Calculation results for crystals that contain silicon, band gaps

This table holds calculated band gaps for 8 crystals that contain silicon. The method was r2SCANh, run in VASP. The structures used here come from an earlier relaxation with PBEsol. Mean atomic mass depends only on the formula. It is not a result of the calculations.

| crystal | mean atomic mass (u) | band gap (eV) |
|---|---|---|
| TiSi2O6 (C2) | 22.23 | 5.69 |
| Sc3Si6N11 (P4bm) | 22.87 | 3.57 |
| ZrSi2O6 (C2) | 27.04 | 6.68 |
| ScTaSi2O8 (I-4m2) | 34.17 | 5.08 |
| HfSi2O6 (C2) | 36.74 | 6.59 |
| HfSiC2 (R3m) | 57.65 | 2.08 |
| Si6GeSn5 (P31m) | 69.56 | 0.86 |
| SiGe6Sn (Pm) | 72.82 | 0.19 |

In band gap, ZrSi2O6 leads the table with 6.68 eV. SiGe6Sn comes last with 0.19 eV. In most pairs of crystals, the one with the higher mean atomic mass has the smaller band gap. HfSi2O6 is an exception. Its mean atomic mass is higher than that of Sc3Si6N11, 36.74 u against 22.87 u. Yet its band gap is larger, 6.59 eV against 3.57 eV. The crystals that contain oxygen number 4. They have a mean band gap of 6.01 eV. For the rest it is 1.68 eV. The series TiSi2O6 5.69 eV, ZrSi2O6 6.68 eV, HfSi2O6 6.59 eV replaces one element by the next one down its group. The band gap does not follow one direction.